### Calculated distance to the site's neighbours and change in volume per atom for point defects in crystals that contain tellurium

This table gives 14 point defects in crystals that contain tellurium with their distance to the site's neighbours and change in volume per atom, calculated in CP2K 2026.2 with rev-vdW-DF2.

```
crystal     crystal structure                                                              defect  mean distance to neighbours (Å)  change in volume (%)
Cs2Te3                 Cmc2_1                                                            12.5% Ba                             3.70                  -3.1
SnSb2Te4                 R-3m                                          Bi-doped, cell of 28 atoms                             3.21                   0.5
Pb3TeSeS                 P3m1                                          Sb-doped, cell of 24 atoms                             3.19                  -1.0
BiSbTe3                  P3m1                                                             3.7% As                             3.11                  -1.0
Sn3PbTe4                 Cmmm                                          As-doped, cell of 32 atoms                             3.03                  -1.8
WMo3Te4Se4              P-6m2                                                              25% Bi                             3.00                   3.1
HfTe2               CdI2 type                                          Br-doped, cell of 27 atoms                             2.85                  -0.3
Zr2AlAsTe2              P-4m2                                                              25% Ge                             2.82                  -0.1
TaTeS                   P-6m2                                                              25% Nb                             2.82                   0.1
WSnTe4                  P-6m2                                                            6.25% Sb                             2.78                  -0.5
MoTe2                P6_3/mmc  Ta-doped, +1% biaxial strain in the (0001) plane, cell of 24 atoms                             2.78                  -0.6
ScInTe3                Cmc2_1                                          As-doped, cell of 30 atoms                             2.66                  -1.6
PdTe2                    Pa-3                                           P-doped, cell of 24 atoms                             2.57                  -2.0
PdPtTe2                   R3m                                                              25% As                             2.47                  -4.7
```

Change in volume per atom and distance to the site's neighbours are not clearly related here. Of all entries, WMo3Te4Se4 with 25% Bi has the largest change in volume per atom, 3.1 %, and PdPtTe2 with 25% As the smallest change in volume per atom, -4.7 %.